## Computed effective electron mass and shear modulus for crystals that contain oxygen

The table lists the effective electron mass and shear modulus of 10 crystals that contain oxygen, all calculated with PBEsol in VASP. Calculations of this kind do not show whether all of these crystals can be made, and some exist only on paper.

\begin{tabular}{lrr}
\hline
crystal & electron mass (mₑ) & shear modulus (GPa) \\
\hline
Mg4ZnCdO6 (P-3m1) & 0.360 & 89.02 \\
AlGaIn2O6 (R-3) & 0.227 & 86.75 \\
SnPbO3 (cubic perovskite) & 0.244 & 86.34 \\
Ca3CdO4 (Pm-3m) & 0.232 & 73.51 \\
Li2GaInO4 (P2/m) & 0.354 & 62.88 \\
SrMnSO6 (P312) & 1.247 & 62.85 \\
Li7BiO6 (R3) & 0.724 & 51.36 \\
NbCuO3 (R-3c) & 0.506 & 43.18 \\
Ag2SiO3 (Cmcm) & 0.670 & 22.85 \\
TiSiGeSnO8 (P1) & 1.001 & 11.64 \\
\hline
\end{tabular}

At 1.247 mₑ, the effective electron mass of SrMnSO6 is the largest in the set. That of AlGaIn2O6, 0.227 mₑ, is the smallest. In general, a larger effective electron mass goes with a lower shear modulus in this table. Compare Mg4ZnCdO6 and Ca3CdO4. Although the effective electron mass of Mg4ZnCdO6 is larger (0.360 mₑ against 0.232 mₑ), its shear modulus (89.02 GPa) is higher than the 73.51 GPa of Ca3CdO4.